Change in volume per atom and maximum atomic spin moment of point defects in crystals that contain nickel

The table below lists the change in volume per atom and maximum atomic spin moment of 6 point defects in crystals that contain nickel, calculated with PBE in SIESTA 5.4.2.

| crystal | crystal structure | defect | change in volume (%) | max. spin moment of an atom (μB) |
|---|---|---|---|---|
| MnNi2Sb | Heusler | 25% Li | 2.6 | 3.751 |
| FeNi3 | Cmmm | 16.7% Cu | 1.0 | 2.860 |
| CoNiPd2 | P4/mmm | 25% Cu | 0.3 | 2.051 |
| Ni7Pt | C2/m | 14.3% Pd | 5.2 | 0.771 |
| Fe2Co3Ni3 | P-4m2 | 16.7% Pd | 3.1 | 2.925 |
| MgNi2O4 | I4_1/a | 12.5% Mn | 0.6 | 2.745 |

The change in volume per atom is largest for Ni7Pt with 14.3% Pd, where it reaches 5.2 %, and smallest for CoNiPd2 with 25% Cu, where it comes to 0.3 %. For these crystals, knowing the change in volume per atom tells us little about the maximum atomic spin moment, since the two are not clearly related here.